Elastic constant C33, mean nearest-neighbour distance and elastic constant C11 across crystals that contain cobalt

This covers 17 crystals that contain cobalt. The elastic constant C33, mean nearest-neighbour distance and elastic constant C11 in the table were all obtained from PBEsol calculations in VASP 6.6.1.

\begin{tabular}{lrrrr}
\hline
crystal & structure & C33 (GPa) & mean nearest-neighbour distance (Å) & C11 (GPa) \\
\hline
Li2TaCo3O8 & R-3m & 247.97 & 1.91 & 253 \\
Co2NCl & P-4m2 & 263.25 & 1.92 & 234 \\
FeCoO2 & P4/mmm & 291.47 & 2.09 & 223 \\
AlGa2Co2 & P-3m1 & 342.61 & 2.40 & 256 \\
Co2Cu & CdI2 type & 379.27 & 2.41 & 383 \\
Ti3Co4Cu & R-3m & 323.11 & 2.43 & 302 \\
TiTaCo6 & P-6m2 & 482.37 & 2.44 & 418 \\
FeCoNi & P3m1 & 393.36 & 2.46 & 307 \\
Co2Sb & P4/nmm & 271.96 & 2.48 & 186 \\
Al4Co2NiPt & P4/mmm & 230.25 & 2.48 & 305 \\
TiAlCoCu & P4mm & 214.38 & 2.49 & 226 \\
Ga3Co & P4/mmm & 143.13 & 2.53 & 175 \\
TaNbCo6 & P4/mmm & 406.91 & 2.53 & 407 \\
Co2AgW & P4/mmm & 278.81 & 2.56 & 351 \\
NbCo2Rh & P4/mmm & 405.38 & 2.60 & 416 \\
NbCo2Ru & P4/mmm & 395.71 & 2.60 & 389 \\
Sc2GaCo & P4/mmm & 121.68 & 2.74 & 164 \\
\hline
\end{tabular}

Going up in elastic constant C33, the elastic constant C11 mostly goes up as well: a higher elastic constant C33 tends to come with a higher elastic constant C11. One exception is FeCoO2 compared with Al4Co2NiPt: the elastic constant C33 of FeCoO2 is higher (291.47 GPa against 230.25 GPa), but its elastic constant C11 is lower, at 223 GPa against 305 GPa. A further case is AlGa2Co2 versus Co2AgW: with 342.61 GPa against 278.81 GPa, AlGa2Co2 has a higher elastic constant C33, but with 256 GPa against 351 GPa, its elastic constant C11 is lower. The elastic constant C33 ranges from 121.68 GPa for Sc2GaCo up to 482.37 GPa for TiTaCo6.